# Minimum direct gaps in crystals that contain tin

Calculations with LAK in VASP 6.6.1 give the minimum direct gaps shown here. The set holds 6 crystals that contain tin. The structures were relaxed beforehand with r2SCAN, a different method. Mean atomic mass needs no calculation. The formula alone gives it.

| crystal | structure | minimum direct gap (eV) | mean atomic mass (u) |
|---|---|---|---|
| CsRbSnI5Br | Imm2 | 0.684 | 116.83 |
| HfSn5N8 | I-4 | 1.109 | 63.15 |
| SnO2 | rutile | 2.133 | 50.24 |
| WSiSn2O8 | R3m | 2.683 | 48.11 |
| Si3Sn3N8 | Pm | 2.270 | 39.46 |
| Si5SnC6 | Cm | 3.314 | 27.60 |

Compare the two ends. Si5SnC6 shows the largest minimum direct gap, 3.314 eV. CsRbSnI5Br shows the smallest minimum direct gap, 0.684 eV. There is a tendency here. Crystals with a larger minimum direct gap mostly show a lower mean atomic mass. Take WSiSn2O8 and Si3Sn3N8. WSiSn2O8 has the larger minimum direct gap, 2.683 eV against 2.270 eV. But its mean atomic mass is higher, 48.11 u against 39.46 u. A mean minimum direct gap of 2.756 eV holds for the 3 crystals that contain silicon. The remaining crystals average 1.309 eV.